Calculated band gap and electron affinity for single layers

Below you'll find band gap and electron affinity for 7 single layers. These are calculated values. I used Quantum ESPRESSO with PBE+D2.

```
crystal,band gap (eV),electron affinity (eV)
MoTe2,1.1,3.7
NiO2,1.2,6.9
MoSe2,1.4,3.9
MoS2,1.6,4.3
As2O3,3.9,2.2
BN,4.7,1.1
H3OF,7.1,1.8
```

The largest electron affinity in the table belongs to NiO2 (6.9 eV). The smallest belongs to BN (1.1 eV). Electron affinity and band gap tend to go opposite ways. Where the electron affinity is larger, the band gap is usually smaller. It doesn't hold for every pair. MoS2 has an electron affinity of 4.3 eV and MoTe2 one of 3.7 eV. Still, the band gap of MoS2 (1.6 eV) is larger than that of MoTe2 (1.1 eV).